**Volume per atom, Fermi velocity and density of states near the Fermi level of crystals of two elements**

Below are the volume per atom, Fermi velocity and density of states near the Fermi level of 13 crystals of two elements. None of these values is measured: each was calculated with PBEsol, using VASP 6.6.1.

```
crystal	volume per atom (Å³)	mean Fermi velocity (×10⁵ m/s)	DOS within 0.2 eV of the Fermi level (states/eV per atom)
VCo3 (I4/mmm)	10.57	2.3	1.134
NiRu (C2/m)	11.93	3.3	1.185
SnC (WC type)	14.27	8.1	0.464
Cu2Ge (antifluorite)	14.63	10.5	0.375
AgPd (Pmmn)	15.53	4.2	0.581
Ag2Pt (CdI2 type)	15.84	9.0	0.347
AgW2 (I4/mmm)	15.91	5.8	0.604
FeAs (zinc blende)	17.31	3.4	0.840
In2Cu (Immm)	19.92	11.7	0.311
TaAs (P6_3/mmc)	21.26	4.9	0.527
In3Ag (P-3m1)	23.02	10.4	0.443
ZrPb (CsCl type)	23.05	3.3	1.425
MgTe2 (R-3m)	32.30	3.4	0.180
```

Of the crystals in the table, ZrPb has the highest density of states near the Fermi level (1.425 states/eV per atom) and MgTe2 the lowest density of states near the Fermi level (0.180 states/eV per atom). The Fermi velocity and the density of states near the Fermi level broadly move in opposite directions. A crystal with a higher Fermi velocity will usually have a lower density of states near the Fermi level, though not always. SnC and MgTe2 go against this tendency. The Fermi velocity is higher for SnC (8.1 ×10⁵ m/s) than for MgTe2 (3.4 ×10⁵ m/s), whereas the density of states near the Fermi level of SnC, 0.464 states/eV per atom, is higher than that of MgTe2, 0.180 states/eV per atom.